**Crystals of space group I-42m: computed formation energy and net spin moment per atom**

The following table holds the formation energy and net spin moment per atom of 12 crystals of space group I-42m. All values come from calculations with PBEsol in VASP.

| crystal | formation energy (eV/atom) | net moment per atom (μB) |
|---|---|---|
| LaTiAl2O6 | -3.0623 | 0.10 |
| Ba6VSiO10 | -2.8330 | 0.06 |
| ScV2AgO6 | -2.2433 | 0.19 |
| SrCaRu2O6 | -1.8974 | 0.31 |
| Cs6ZnFeCl10 | -1.7129 | 0.22 |
| Ce4Fe2IrRuSi4 | -0.7021 | 0.16 |
| Li2CoSnS4 | -0.6986 | 0.00 |
| MnIn2AgSe4 | -0.3192 | 0.53 |
| Ti6NbCo16Mo | -0.2818 | 0.13 |
| TiMnIn2Te4 | -0.2289 | 0.00 |
| CoCu2GeSe4 | -0.1746 | 0.30 |
| MnIn2PbTe4 | -0.1042 | 0.00 |

We find no clear connection between the net spin moment per atom and the formation energy here. Calculations of this kind leave open whether each crystal can actually be made, and some of the crystals exist only on paper.